Below are the calculated formation energy, mean nearest-neighbour distance and minimum direct gap of 18 crystals of space group Fm-3m. All values come from PBE calculations in CP2K.

\begin{tabular}{lrrr}
\hline
crystal & formation energy (eV/atom) & mean nearest-neighbour distance (Å) & minimum direct gap (eV) \\
\hline
Cs2NaLaCl6 & -2.2337 & 3.02 & 5.2 \\
Rb2HfCl6 & -2.0624 & 2.72 & 4.2 \\
Na3YCl6 & -1.9509 & 2.84 & 3.9 \\
K2LuAgCl6 & -1.8667 & 2.83 & 3.8 \\
KLaHf2O6 & -3.2400 & 2.22 & 3.0 \\
HfTiPb2O6 & -2.4489 & 2.17 & 2.5 \\
ScNbPb2O6 & -2.2490 & 2.19 & 2.5 \\
ZrTiPb2O6 & -2.3639 & 2.17 & 2.4 \\
Sr2HfPbO6 & -2.5042 & 2.25 & 2.2 \\
Cs2SeBr6 & -1.1483 & 2.92 & 2.0 \\
K2TaNbO6 & -2.6177 & 2.17 & 1.7 \\
NaLaTi2O6 & -2.9882 & 2.11 & 1.7 \\
Ag2SeBr6 & -0.1445 & 2.81 & 1.1 \\
Li3Bi & -0.5302 & 2.94 & 0.9 \\
K2InAgCl6 & -1.4020 & 2.80 & 0.9 \\
KHf2BiO6 & -2.5632 & 2.23 & 0.8 \\
Rb2PtI6 & -0.9652 & 3.03 & 0.5 \\
Na2PtI6 & -0.7184 & 3.00 & 0.3 \\
\hline
\end{tabular}

As a tendency, the formation energy is higher for the crystals with a larger mean nearest-neighbour distance. The tendency fails for Cs2NaLaCl6 and Ag2SeBr6. Although Cs2NaLaCl6 has the larger mean nearest-neighbour distance, 3.02 Å against 2.81 Å, its formation energy of -2.2337 eV/atom is lower than the -0.1445 eV/atom of Ag2SeBr6. The same holds for KLaHf2O6 relative to HfTiPb2O6: the mean nearest-neighbour distance is larger for KLaHf2O6 (2.22 Å vs. 2.17 Å), whereas the formation energy is lower (-3.2400 eV/atom vs. -2.4489 eV/atom). In this set, KLaHf2O6 has the lowest formation energy, -3.2400 eV/atom, and Ag2SeBr6 the highest, -0.1445 eV/atom.